Listed below are 10 films with (010) faces together with their electron affinity, ionisation energy and surface energy. Each value is the result of a PBEsol calculation performed in VASP.

| crystal | crystal structure | film | electron affinity (eV) | ionisation energy (eV) | surface energy (J/m²) |
|---|---|---|---|---|---|
| Ta2S5(010) | Pmmn | 7.3 Å | 5.342 | 5.4 | 0.610 |
| CuAgSnSe3(010) | Cm | 8.3 Å | 5.080 | 5.2 | 0.319 |
| TaVO5(010) | P2_1/m | 3.7 Å | 5.044 | 6.9 | 0.533 |
| GaAuO3(010) | Cc | 12.5 Å | 4.990 | 6.3 | 0.643 |
| Cu2SnS3(010) | Cc | 17.2 Å | 4.908 | 5.0 | 0.500 |
| AlGaIn3As5(010) | Cm | 6.3 Å | 4.707 | 5.0 | 0.652 |
| TaNbO5(010) | Cm | 7.7 Å | 4.087 | 6.5 | 0.687 |
| Al2In3SbAs4(010) | Cm | 8.5 Å | 4.047 | 5.0 | 0.583 |
| MgZnO2(010) | C2/m | 7.5 Å | 3.973 | 4.8 | 1.951 |
| ZrHfO4(010) | Pc | 5.2 Å | 3.443 | 7.3 | 1.321 |

- At the two ends of the range in electron affinity are ZrHfO4(010), with 3.443 eV, and Ta2S5(010), with 5.342 eV.
- Across the table, the electron affinity tends to decrease as the surface energy increases, though not in every case.
- One departure from the trend concerns Ta2S5(010) and Cu2SnS3(010). With a surface energy of 0.610 J/m², Ta2S5(010) lies above Cu2SnS3(010) at 0.500 J/m², but its electron affinity, 5.342 eV, is larger than that of Cu2SnS3(010), 4.908 eV.